Below are 9 crystals that contain scandium with their effective hole mass, band gap and volume per atom. All values are calculated: PBE, run in CP2K.

```
crystal,structure,hole mass (mₑ),band gap (eV),volume per atom (Å³)
LaScS3,P3m1,0.48,1.74,23.602
ScAgSe2,R3m,0.32,0.88,24.300
La2ScTaO7,Cmmm,1.49,2.72,14.591
ScGaO3,R3m,0.64,1.94,11.980
ScAl2Ga3As6,P3m1,0.24,0.71,24.716
ScTlS2,P6_3/mmc,0.34,0.92,23.538
Sc3Al2N5,C2/m,0.42,0.65,10.393
ScCuSi2O6,C2/c,3.04,2.71,14.393
Y2Sc3GaN6,R3,0.55,1.37,14.605
```

The volume per atom and the effective hole mass tend to move in opposite directions here. La2ScTaO7 and Sc3Al2N5 go against this. La2ScTaO7 has the larger volume per atom (14.591 Å³ against 10.393 Å³), yet its effective hole mass is larger: 1.49 mₑ against 0.42 mₑ. The volume per atom ranges from 10.393 Å³ for Sc3Al2N5 to 24.716 Å³ for ScAl2Ga3As6. 3 crystals contain oxygen. Their volume per atom averages 13.655 Å³, against 20.192 Å³ for the remaining ones.